For 8 crystals of space group P3m1, the volume per atom, density and formation energy were computed with UPET using PET-OMat-S. The values are collected in the table below. The mean atomic mass is not a calculated result. It follows directly from the chemical formula.

| crystal | volume per atom (Å³) | density (g/cm³) | formation energy (eV/atom) | mean atomic mass (u) |
|---|---|---|---|---|
| Na2Li2Se3S | 22.276 | 3.064 | -0.8296 | 41.1 |
| Mg2Pb4SeS5 | 31.782 | 4.862 | -0.6834 | 93.1 |
| CoNiPBr | 18.337 | 5.173 | 0.0216 | 57.1 |
| Hg3SeS2 | 28.234 | 7.301 | -0.1412 | 124.1 |
| Zr3HfMn8 | 14.268 | 8.648 | -0.2571 | 74.3 |
| TaNbCr2C2 | 11.994 | 9.273 | -0.2463 | 67.0 |
| TaC | 14.131 | 11.337 | -0.0995 | 96.5 |
| InNiAuPd | 16.713 | 11.845 | 0.0859 | 119.2 |

The table shows a general tendency for the density to rise with the formation energy, even if individual crystals depart from it. The tendency is not without exceptions. Thus CoNiPBr has a higher formation energy than TaNbCr2C2 (0.0216 eV/atom against -0.2463 eV/atom), yet its density is lower: 5.173 g/cm³ compared with 9.273 g/cm³.